Point defects in crystals that contain phosphorus: maximum shift of a host atom and outward shift of the neighbours

For 10 point defects in crystals that contain phosphorus, we collect here the maximum shift of a host atom and outward shift of the neighbours as obtained from PET-MAD-S 1.6+D3(BJ) calculations carried out in UPET 0.3.1.

\begin{tabular}{lrrrr}
\hline
crystal & crystal structure & defect & max. shift of a host atom (Å) & mean outward shift of neighbours (Å) \\
\hline
Al3Ga2P5 & Imm2 & Ga-on-Al antisite (site 1 of 2), cell of 30 atoms & 0.00 & 0.00 \\
WMoP2Cl2 & P3m1 & Mo-on-W antisite, +2.25\% biaxial strain in the (0001) plane, cell of 24 atoms & 0.01 & 0.00 \\
AlGa2As2P & P3m1 & Ga-on-As antisite (next to 4 Ga), cell of 24 atoms & 0.04 & -0.01 \\
Al2GaAsP2 & P3m1 & P-on-As antisite, cell of 24 atoms & 0.06 & -0.05 \\
GaP & R-3m & P-on-Ga antisite, cell of 28 atoms & 0.07 & -0.03 \\
NbP & I4\_1md & Nb vacancy, cell of 35 atoms & 0.08 & -0.06 \\
Ga2In4As3P3 & Cm & Ga-on-As antisite (next to 3 Ga and 1 In), cell of 24 atoms & 0.08 & -0.05 \\
GaIn3P4 & Cm & Ga-on-In antisite (site 2 of 3), cell of 32 atoms & 0.14 & -0.12 \\
In2AsP & Pmm2 & P vacancy, +1\% biaxial strain in the (100) plane, cell of 31 atoms & 0.32 & -0.30 \\
AlGa3Sb2P2 & Cm & Sb vacancy (next to 2 Al and 2 Ga), cell of 31 atoms & 0.77 & -0.41 \\
\hline
\end{tabular}

In most cases, a crystal with a larger outward shift of the neighbours than another has a smaller maximum shift of a host atom. An example of an exception is provided by the P-on-Ga antisite in GaP and the P-on-As antisite in Al2GaAsP2. The outward shift of the neighbours is larger for the P-on-Ga antisite in GaP (−0.03 Å) than for the P-on-As antisite in Al2GaAsP2 (−0.05 Å), but the maximum shift of a host atom is larger for the P-on-Ga antisite in GaP, at 0.07 Å against 0.06 Å. At one end of the range stands the Sb vacancy in AlGa3Sb2P2, with a maximum shift of a host atom of 0.77 Å, and at the other the Ga-on-Al antisite in Al3Ga2P5, with 0.00 Å.